Table of minimum direct gaps for crystals of space group P3m1 that contain nitrogen

Calculations with r2SCAN in VASP were carried out for 9 crystals of space group P3m1 that contain nitrogen, and the resulting minimum direct gaps are collected below. The crystal structures had been relaxed beforehand with PBEsol. Mean atomic masses are given for reference and were obtained from the formulae, not from the calculations.

| crystal | minimum direct gap (eV) | mean atomic mass (u) |
|---|---|---|
| ScIn3N4 | 0.9 | 55.68 |
| ScAl3N4 | 3.5 | 22.74 |
| AlIn2N3 | 0.5 | 49.77 |
| Ga2InN3 | 0.8 | 49.38 |
| Al2B2PN3 | 1.5 | 18.57 |
| AlIn3N4 | 0.6 | 53.43 |
| AlIn5N6 | 0.4 | 57.09 |
| YAl3N4 | 2.9 | 28.23 |
| Sc2AlGa3N6 | 2.3 | 34.18 |

Crystals with a larger minimum direct gap tend to have a lower mean atomic mass, though not without exceptions. The tendency does not hold for ScIn3N4 compared with AlIn2N3. With minimum direct gap values of 0.9 eV and 0.5 eV, their mean atomic masses are 55.68 u and 49.77 u, so the mean atomic mass of ScIn3N4 is higher. Values of the minimum direct gap range from 0.4 eV for AlIn5N6 to 3.5 eV for ScAl3N4. Averaged over the 5 crystals that contain indium, the minimum direct gap is 0.6 eV. For the remaining crystals the average is 2.5 eV.